**Maximum atomic spin moment and density of states near the Fermi level of point defects in crystals that contain cobalt**

Here we look at 15 point defects in crystals that contain cobalt. For each one, the maximum atomic spin moment and density of states near the Fermi level were computed with PBEsol, using GPAW, and the results are collected in the table.

| crystal | crystal structure | defect | max. spin moment of an atom (μB) | DOS within 0.4 eV of the Fermi level (states/eV per atom) |
|---|---|---|---|---|
| Al2CoIr | P4/mmm | Co vacancy, cell of 31 atoms | 0.118 | 0.30 |
| TaCo2 | cubic Laves | Pt-doped, cell of 24 atoms | 0.310 | 1.37 |
| ZrVCoSi2 | I-4m2 | 25% Ge | 0.860 | 0.85 |
| Mn2Co21B6 | Fm-3m | Mn interstitial, cell of 30 atoms | 2.342 | 1.06 |
| TaCo4W | P-6m2 | 4.17% Fe | 1.216 | 1.42 |
| CoSi | CsCl type | Cu-doped, cell of 32 atoms | 0.570 | 0.63 |
| FeCoNiPt | Pmmm | 25% Pd | 2.856 | 0.81 |
| TiAlCo4 | F-43m | Co-on-Al antisite, cell of 24 atoms | 1.331 | 1.29 |
| ZrCoNiSi2 | I-4m2 | Ta-doped, cell of 25 atoms | 0.325 | 0.65 |
| Fe2Co3Ni3 | P4mm | 25% Ru | 2.793 | 1.08 |
| TaCo6W | P4/mmm | Co vacancy (next to 8 Co and 4 Ta), −3.6% biaxial strain in the (001) plane, cell of 31 atoms | 0.217 | 0.87 |
| CsCoCl3 | P6_3/mmc | Ag-doped, cell of 30 atoms | 2.504 | 0.65 |
| Co2B | I4/mcm | 6.25% Pd | 1.200 | 1.03 |
| Co | fcc | Pd-doped, cell of 27 atoms | 1.716 | 1.10 |
| AlCo | P-3m1 | 16.7% Sn | 1.876 | 0.88 |

The maximum atomic spin moment and the density of states near the Fermi level do not follow each other in any clear way across these crystals. If we take only the crystals that contain tantalum, there are 3 of them, and their mean density of states near the Fermi level is 1.22 states/eV per atom. The remaining ones come to 0.86 states/eV per atom. Of all the crystals listed, TaCo4W with 4.17% Fe has the highest density of states near the Fermi level and the Co vacancy in Al2CoIr the lowest density of states near the Fermi level, with 1.42 states/eV per atom and 0.30 states/eV per atom.